Calculated refractive index at 589 nm and median optical transition energy for 6 crystals that contain nitrogen. Method r2SCAN (shifted to the PBE0 gap), program VASP.

| crystal | refractive index at 589 nm | median optical transition energy (eV) |
|---|---|---|
| Al6As5N (P31m) | 2.89 | 5.9 |
| Al2AsN (Cm) | 2.71 | 6.6 |
| YScC3N6 (Cm) | 2.13 | 8.7 |
| LuScC3N6 (Cm) | 2.15 | 8.8 |
| Al6AsN5 (P31m) | 2.23 | 9.0 |
| AlN (wurtzite) | 1.96 | 11.3 |

The highest median optical transition energy belongs to AlN (11.3 eV) and the lowest to Al6As5N (5.9 eV). Where the refractive index at 589 nm is higher, the median optical transition energy is mostly lower. Al6AsN5 vs YScC3N6: the refractive index at 589 nm of Al6AsN5 is higher (2.23 vs 2.13), its median optical transition energy higher (9.0 eV vs 8.7 eV). Contrary to the trend. Averaged over the 3 crystals that contain arsenic, the median optical transition energy is 7.2 eV. Over the rest it is 9.6 eV.